## A look at maximum zone-centre phonon frequency without LO shift, band gap, volume per atom and minimum optical phonon frequency in crystals of space group Pmm2

The following table brings together 10 crystals of space group Pmm2, with maximum zone-centre phonon frequency without LO shift, band gap, volume per atom and minimum optical phonon frequency for each, as calculated with PBE+D3(BJ) in the unnamed program.

| crystal | max. phonon at Γ, no LO shift (cm⁻¹) | band gap (eV) | volume per atom (Å³) | min. optical phonon at Γ (cm⁻¹) |
|---|---|---|---|---|
| AlB3PN3 | 1282.0 | 1.5 | 11.15 | -141.49 |
| AlB3AsN3 | 1327.2 | 0.8 | 11.67 | -159.82 |
| GaB3AsN3 | 1298.3 | 0.8 | 12.14 | -127.34 |
| AlB3SbN3 | 1447.2 | 0.0 | 12.38 | -201.31 |
| Ti2BrN2Cl | 646.6 | 0.6 | 17.31 | 78.35 |
| W2SeS3 | 429.8 | 0.9 | 18.05 | 28.14 |
| TiSnPbC | 580.3 | 0.0 | 21.72 | -37.33 |
| ZnPbTeSe | 204.9 | 0.0 | 29.15 | -74.77 |
| SrPbAsBr | 180.2 | 0.3 | 42.22 | -30.21 |
| SrPbAsI | 178.1 | 0.2 | 45.25 | -29.72 |

SrPbAsI has the lowest maximum zone-centre phonon frequency without LO shift in the table (178.1 cm⁻¹), and AlB3SbN3 the highest (1447.2 cm⁻¹). As a rule, crystals with a higher maximum zone-centre phonon frequency without LO shift here have a smaller volume per atom, though the pattern is not without exceptions. The trend does not always hold. AlB3SbN3 has a higher maximum zone-centre phonon frequency without LO shift than AlB3PN3 (1447.2 cm⁻¹ against 1282.0 cm⁻¹), yet its volume per atom is larger: 12.38 Å³ compared with 11.15 Å³. The 4 crystals in the table that contain boron have a mean maximum zone-centre phonon frequency without LO shift of 1338.7 cm⁻¹, compared with 370.0 cm⁻¹ for the rest. Replacing a single element with the next one down its group of the periodic table raises the maximum zone-centre phonon frequency without LO shift at every step: AlB3PN3 1282.0 cm⁻¹, AlB3AsN3 1327.2 cm⁻¹, AlB3SbN3 1447.2 cm⁻¹.

Band gaps from PBE+D3(BJ) generally fall below the measured gaps. A negative number in this table of phonon frequencies does not describe a real vibration at all. It stands for an imaginary frequency, and it shows that the structure is not stable in this arrangement.